Degrees of spin polarisation near the Fermi level in crystals of four elements

This table reports calculated degrees of spin polarisation near the Fermi level for 20 crystals of four elements. The calculations used rev-vdW-DF2 in VASP. The mean atomic mass follows from the formula alone and was not calculated.

```
crystal,mean atomic mass (u),degree of spin polarisation (%)
MnNiSb2S6 (C2),54.95,15.66
NbFeTe2Se2 (P2/m),93.65,40.44
CoIrAs2O6 (P4mm),49.70,9.79
VAgP2Se6 (C2),69.46,99.93
CdCu2PbO4 (P4mm),63.84,5.67
VSnBiTe4 (R3m),127.00,87.53
TiSiSnC (Pmm2),51.67,5.85
Fe2SeI2O (P4mm),76.74,49.74
CrTl2Fe3Se4 (P-4m2),94.42,9.36
CrNiAs2Se6 (C2),73.44,11.82
Ba2CaOsO6 (Fm-3m),60.10,68.31
VNiBr2N2 (P-6m2),49.58,14.54
VSiSnC (P3m1),52.44,45.06
MnCrP2S6 (C2),36.12,91.88
VPbAsN (P3m1),86.77,13.22
FeCuTeSe (Pmm2),81.49,23.99
MgTiGe2Te5 (P3m1),95.05,31.83
TiAlSb2O6 (Pmm2),41.44,57.10
Cr2SiPbO6 (P4mm),43.53,99.90
Sc2CoIrO6 (P4mm),43.71,6.74
```

The table reveals no consistent connection between mean atomic mass and degree of spin polarisation near the Fermi level.